**Computed density of states near the Fermi level and Fermi velocity for crystals of space group P-6m2**

For 8 crystals of space group P-6m2, the density of states near the Fermi level and Fermi velocity were calculated with MS2, using GPAW 26.7.0, and are collected in the table. The calculations were performed on structures relaxed in advance with PBEsol. Values of mean atomic mass are taken from the formula and were not calculated.

| crystal | mean atomic mass (u) | DOS within 0.2 eV of the Fermi level (states/eV per atom) | mean Fermi velocity (×10⁵ m/s) |
|---|---|---|---|
| TiWN2 | 64.93 | 0.2 | 2.601 |
| TiMoN2 | 42.96 | 0.3 | 2.205 |
| TiTaSi2 | 71.25 | 0.4 | 7.038 |
| Ni2AsP | 55.82 | 0.4 | 6.244 |
| TaMoN2 | 76.23 | 0.5 | 4.642 |
| Co3Pd | 70.80 | 0.6 | 4.423 |
| TiNbN2 | 42.20 | 0.6 | 2.453 |
| Fe2CoNi | 57.33 | 0.9 | 2.740 |

Of the listed crystals, TiTaSi2 has the highest Fermi velocity, at 7.038 ×10⁵ m/s, and TiMoN2 the lowest, at 2.205 ×10⁵ m/s. In general, the mean atomic mass is higher where the Fermi velocity is higher. Not all crystals follow this pattern. For Ni2AsP, the Fermi velocity is 6.244 ×10⁵ m/s and thus higher than the 2.601 ×10⁵ m/s of TiWN2, while the mean atomic mass of Ni2AsP (55.82 u) is lower than that of TiWN2 (64.93 u). Averaged over the 4 crystals that contain nitrogen, the Fermi velocity is 2.975 ×10⁵ m/s. The remaining crystals average 5.111 ×10⁵ m/s.